For 12 crystals of space group P6/mmm, we calculated the lattice parameter c and density of states near the Fermi level with rSCAN, running VASP. Here is what came out. The mean atomic mass is not a calculated result. It follows directly from the formula.

```
crystal,c (Å),mean atomic mass (u),DOS within 0.2 eV of the Fermi level (states/eV per atom)
VB2,3.02,24.2,0.38
TiB2,3.22,23.2,0.13
AlB2,3.25,16.2,0.12
TaB2,3.32,67.5,0.32
NbB2,3.32,38.2,0.33
LaCo5,3.84,72.3,1.31
YSi2,4.00,48.4,0.55
YGa2,4.13,76.1,0.36
BaPt5,4.32,185.5,0.58
LaPt5,4.41,185.7,0.69
LaPd5,4.47,111.8,0.79
FeSn,4.50,87.3,0.48
```

The density of states near the Fermi level is highest for LaCo5 and lowest for AlB2, with values of 1.31 states/eV per atom and 0.12 states/eV per atom. Where the density of states near the Fermi level is higher, the mean atomic mass is usually higher too.

A case that breaks the pattern is VB2 next to TaB2. Its density of states near the Fermi level is higher, 0.38 states/eV per atom compared with 0.32 states/eV per atom, and still its mean atomic mass is lower, 24.2 u compared with 67.5 u. The density of states near the Fermi level drops steadily along VB2 0.38 states/eV per atom, NbB2 0.33 states/eV per atom, TaB2 0.32 states/eV per atom, where only one element moves down its group. If we take only the 3 crystals that contain lanthanum, their mean density of states near the Fermi level is 0.93 states/eV per atom, while the rest of the table averages 0.36 states/eV per atom.